# Hafnium vacancies: density of states near the Fermi level and outward shift of the neighbours

For 10 hafnium vacancies we calculated the density of states near the Fermi level and outward shift of the neighbours with PBE, using VASP. The results are collected in the table below.

```
crystal,crystal structure,defect,DOS within 0.4 eV of the Fermi level (states/eV per atom),mean outward shift of neighbours (Å)
ZrHf5N6,P-3m1,"Hf vacancy (site 1 of 3), cell of 35 atoms",0.27,0.1
Hf2TiC3,P-3m1,"Hf vacancy, cell of 23 atoms",0.30,0.1
ZrHf3CN3,R3m,"Hf vacancy (site 2 of 3), cell of 31 atoms",0.23,0.1
Hf10CuSn7,P-31m,"Hf vacancy (14-fold site), cell of 35 atoms",0.61,0.0
Hf4CN3,Pm-3m,"Hf vacancy (next to 6 N), cell of 31 atoms",0.22,0.1
Hf5N5O2,C2/m,"Hf vacancy (next to 5 N and 1 O), cell of 35 atoms",0.09,0.2
Hf3TiC3N,R3m,"Hf vacancy (site 1 of 3), cell of 31 atoms",0.24,0.1
Hf5CN4,I4/m,"Hf vacancy (next to 2 C and 4 N), cell of 29 atoms",0.23,0.1
HfTi2CN2,P3m1,"Hf vacancy, cell of 23 atoms",0.27,0.1
HfWN2,P-6,"Hf vacancy (3-fold site), cell of 35 atoms",0.24,0.1
```

Values of the density of states near the Fermi level range from 0.09 states/eV per atom for the Hf vacancy in Hf5N5O2 to 0.61 states/eV per atom for the Hf vacancy in Hf10CuSn7. A larger outward shift of the neighbours is, on the whole, accompanied by a lower density of states near the Fermi level.